Substitution energy and distance to the site's neighbours computed for a set of point defects in crystals that contain bismuth

This table records the substitution energy and distance to the site's neighbours obtained for 13 point defects in crystals that contain bismuth. All values were calculated with MACE-MPA-0 in MACE.

```
crystal     crystal structure                             defect  substitution energy (eV)  mean distance to neighbours (Å)
Nb6BiSb                  Pm-3         Cd-doped, cell of 32 atoms                       1.9                            3.006
YPtBi            half-Heusler         Ag-doped, cell of 24 atoms                       1.6                            2.919
Al4Bi2O9                 Pbam         Pb-doped, cell of 30 atoms                       1.0                            2.348
AlBiO3                    R3c         Ge-doped, cell of 40 atoms                       0.5                            2.355
Ca4BiAs                  I4mm          P-doped, cell of 30 atoms                       0.3                            3.197
GaBi              zinc blende         In-doped, cell of 32 atoms                       0.1                            2.903
AlIn3BiSb3                R3m         Zn-doped, cell of 32 atoms                       0.0                            2.744
RuBiO3                    R3c         Sn-doped, cell of 30 atoms                       0.0                            2.200
BiSbS3                      –  Pb-doped, sheet, cell of 20 atoms                       0.0                            2.959
BiSbTe3                     –  Pb-doped, sheet, cell of 20 atoms                      -0.1                            3.236
Bi2TeO2                I4/mmm         Se-doped, cell of 25 atoms                      -0.2                            3.726
Ag2BiO3                    Pc         Hg-doped, cell of 24 atoms                      -0.4                            2.079
Ca3TiBi2C               P-6m2          S-doped, cell of 28 atoms                      -1.4                            3.502
```

Comparing substitution energy with distance to the site's neighbours for these crystals gave no clear tendency in either direction. Of all entries, the substitution energy of Cd-doped Nb6BiSb was highest (1.9 eV), and that of S-doped Ca3TiBi2C was lowest (-1.4 eV).

Defect energies were given for neutral defects, with atoms exchanged with the pure elements.